For this part of the report, 14 crystals of space group P-6m2 were calculated with PET-OMat-S in UPET 0.3.1, and their bulk modulus, volume per atom and longitudinal speed of sound are given in the table. The mean atomic mass in the table was not a result of the calculations but followed directly from the formula of each crystal.

| crystal | bulk modulus (GPa) | volume per atom (Å³) | mean atomic mass (u) | longitudinal speed of sound (km/s) |
|---|---|---|---|---|
| Mg2CrMoN4 | 230.26 | 9.277 | 32 | 9.08 |
| Cr6AlSiC4 | 199.84 | 10.095 | 35 | 7.91 |
| Mn2Fe9Co | 171.28 | 10.246 | 56 | 6.14 |
| Ta3WN4 | 342.91 | 10.822 | 98 | 6.40 |
| Cr4GaSiC2 | 183.06 | 10.879 | 41 | 7.19 |
| SiC | 181.12 | 11.121 | 20 | 12.01 |
| Co6NiPt | 154.20 | 11.510 | 76 | 5.04 |
| TaNi6W | 235.63 | 12.070 | 90 | 5.41 |
| Al3Cu12Sn | 123.94 | 12.912 | 60 | 4.89 |
| NiPtRu2 | 263.42 | 13.624 | 114 | 5.35 |
| NiAg3 | 105.61 | 16.030 | 96 | 3.89 |
| Al2AgSn2Sb | 52.95 | 23.175 | 87 | 3.16 |
| LaZnAg | 49.58 | 23.901 | 104 | 3.16 |
| Sc2TlBi3 | 33.18 | 31.285 | 154 | 2.19 |

The bulk modulus ranged from 33.18 GPa for Sc2TlBi3 to 342.91 GPa for Ta3WN4. When the crystals were compared, those with a higher bulk modulus mostly also had a higher longitudinal speed of sound. An exception to this was NiPtRu2: its bulk modulus (263.42 GPa) was higher than that of SiC (181.12 GPa), but its longitudinal speed of sound (5.35 km/s) was lower than that of SiC (12.01 km/s). The mean bulk modulus was 69.38 GPa for the 3 crystals that contain silver and 192.62 GPa for the remaining ones.